Exercise: volume per atom and density for a set of crystals of three elements

The volume per atom and density of 13 crystals of three elements appear in the table that follows. They come from calculations with PBE, carried out in VASP. The mean atomic mass is simply worked out from the formula, and so stands apart from the calculated values.

```
crystal   structure  volume per atom (Å³)  density (g/cm³)  mean atomic mass (u)
CdHg2Se3      I-4m2                 30.48              6.8                 125.1
AlHF2         P-3m1                  8.88              3.1                  16.5
BeAg2F6       Fm-3m                 10.91              5.7                  37.6
FeW2B2         Immm                 10.38             14.2                  89.0
Sc3ZrF2        P4mm                 18.16              4.0                  44.0
Zn4BeO       P4/mmm                 13.93              5.7                  47.8
Sc3ZrF2      P6/mmm                 17.34              4.2                  44.0
CsSn2N3      P6/mmm                 16.23              7.0                  68.7
Al3RuGe2       P4mm                 16.74              5.4                  54.5
ZnSn2N2        P4mm                 18.83              5.8                  66.2
NiPt3Si4       Cmm2                 14.14             11.1                  94.5
Sr2MgAl3   P6_3/mmc                 25.15              3.1                  46.7
MgFe3O       P4/nmm                 11.35              6.1                  41.6
```

Averaged over the 3 crystals that contain aluminium, the density comes to 3.9 g/cm³, compared with 7.1 g/cm³ for the rest. The mean atomic mass and the density broadly rise together: the crystals with a higher mean atomic mass are, for the most part, those with a higher density. Compare Al3RuGe2 with MgFe3O: Al3RuGe2 has the higher mean atomic mass, 54.5 u as against 41.6 u, and yet its density (5.4 g/cm³) is lower than that of MgFe3O (6.1 g/cm³). Even with its heavier atoms, Al3RuGe2 is less dense than MgFe3O. This is explained entirely by the volume per atom, 16.74 Å³ for Al3RuGe2 compared with 11.35 Å³ for MgFe3O, because density equals mean atomic mass over volume per atom. As a rule, volumes from PBE come out a little larger than measured ones, which makes the densities slightly too low.